## A table of band gaps for crystals that contain strontium

We calculated the band gaps for 9 crystals that contain strontium, using r2SCAN+rVV10 in VASP, and collected the results in the table that follows. Unlike the other columns, the mean atomic mass follows from the formula alone.

```
crystal           mean atomic mass (u)  band gap (eV)
Sr2Sb3P (P3m1)                    95.2           0.00
SrO (rock salt)                   51.8           3.70
Sr2PbSe3 (P-3m1)                 103.2           2.08
SrCl2 (R3m)                       52.8           4.77
Sr2Sb3P (P-3m1)                   95.2           0.00
SrHfBr6 (Fm-3m)                   93.2           3.33
SrSiI6 (R-3m)                    109.6           0.17
SrHfBr6 (R-3)                     93.2           3.12
SrTa2As4 (I422)                  107.0           0.00
```

If you sort by mean atomic mass, the band gaps tend to drop as you go, so a higher mean atomic mass mostly goes with a smaller band gap. Compare SrSiI6 with Sr2Sb3P (P3m1). The mean atomic mass is higher for SrSiI6 (109.6 u against 95.2 u), but the band gap of SrSiI6 is larger (0.17 eV against 0.00 eV).